Minimum direct gap and effective electron mass across crystals of three elements

For this table we took 19 crystals of three elements and ran PBEsol calculations in SIESTA to get their minimum direct gap and effective electron mass. Before any of this, the crystal structures had been relaxed with LDA. The mean atomic mass was simply worked out from each formula and was not part of the calculated results.

```json
[
  {"crystal": "InBN2", "structure": "P3m1", "mean atomic mass (u)": 38.41, "minimum direct gap (eV)": 0.46, "electron mass (mₑ)": 0.163},
  {"crystal": "ZrSi7C8", "structure": "P3m1", "mean atomic mass (u)": 23.99, "minimum direct gap (eV)": 0.98, "electron mass (mₑ)": 1.000},
  {"crystal": "Cd6TeSe5", "structure": "Cm", "mean atomic mass (u)": 99.74, "minimum direct gap (eV)": 0.54, "electron mass (mₑ)": 0.067},
  {"crystal": "CaZn3O4", "structure": "C2/m", "mean atomic mass (u)": 37.53, "minimum direct gap (eV)": 2.07, "electron mass (mₑ)": 0.238},
  {"crystal": "HfSi7C8", "structure": "P3m1", "mean atomic mass (u)": 29.45, "minimum direct gap (eV)": 1.22, "electron mass (mₑ)": 1.110},
  {"crystal": "Zn5TeSe4", "structure": "R3m", "mean atomic mass (u)": 77.04, "minimum direct gap (eV)": 0.73, "electron mass (mₑ)": 0.099},
  {"crystal": "BaCaH4", "structure": "P-6m2", "mean atomic mass (u)": 30.24, "minimum direct gap (eV)": 2.16, "electron mass (mₑ)": 0.420},
  {"crystal": "Hf3Si3N8", "structure": "R3", "mean atomic mass (u)": 52.27, "minimum direct gap (eV)": 2.71, "electron mass (mₑ)": 1.019},
  {"crystal": "Ga3AlN4", "structure": "P3m1", "mean atomic mass (u)": 36.52, "minimum direct gap (eV)": 2.57, "electron mass (mₑ)": 0.219},
  {"crystal": "Zn3CdO4", "structure": "C2/m", "mean atomic mass (u)": 46.57, "minimum direct gap (eV)": 0.59, "electron mass (mₑ)": 0.175},
  {"crystal": "Zn3SnO4", "structure": "C2/m", "mean atomic mass (u)": 47.36, "minimum direct gap (eV)": 1.43, "electron mass (mₑ)": 0.508},
  {"crystal": "ScInN2", "structure": "P3m1", "mean atomic mass (u)": 46.95, "minimum direct gap (eV)": 1.23, "electron mass (mₑ)": 0.203},
  {"crystal": "AlGa4As5", "structure": "Cm", "mean atomic mass (u)": 68.05, "minimum direct gap (eV)": 0.98, "electron mass (mₑ)": 0.056},
  {"crystal": "Lu3In2N5", "structure": "C2/m", "mean atomic mass (u)": 82.46, "minimum direct gap (eV)": 1.53, "electron mass (mₑ)": 0.343},
  {"crystal": "ScIn3O6", "structure": "R3", "mean atomic mass (u)": 48.54, "minimum direct gap (eV)": 2.37, "electron mass (mₑ)": 0.270},
  {"crystal": "ZrHf3O8", "structure": "Pmm2", "mean atomic mass (u)": 62.89, "minimum direct gap (eV)": 4.46, "electron mass (mₑ)": 0.932},
  {"crystal": "Ba3W2O9", "structure": "R-3c", "mean atomic mass (u)": 65.98, "minimum direct gap (eV)": 3.45, "electron mass (mₑ)": 2.586},
  {"crystal": "Zr3Si3N8", "structure": "R3", "mean atomic mass (u)": 33.57, "minimum direct gap (eV)": 2.40, "electron mass (mₑ)": 1.130},
  {"crystal": "Al3BAs4", "structure": "R3m", "mean atomic mass (u)": 48.93, "minimum direct gap (eV)": 0.56, "electron mass (mₑ)": 0.128}
]
```

As a tendency rather than a strict rule, the crystals with the larger minimum direct gaps also had the larger effective electron masses. An exception we marked was Ga3AlN4. Its minimum direct gap of 2.57 eV was larger than the 1.22 eV of HfSi7C8, but its effective electron mass of 0.219 mₑ came out smaller than the 1.110 mₑ of HfSi7C8. We grouped together the 4 crystals that contain silicon. Their effective electron mass averaged 1.065 mₑ, while the other crystals averaged 0.427 mₑ. Ba3W2O9 stood out with the largest effective electron mass of the set, 2.586 mₑ, and AlGa4As5 with the smallest effective electron mass, 0.056 mₑ.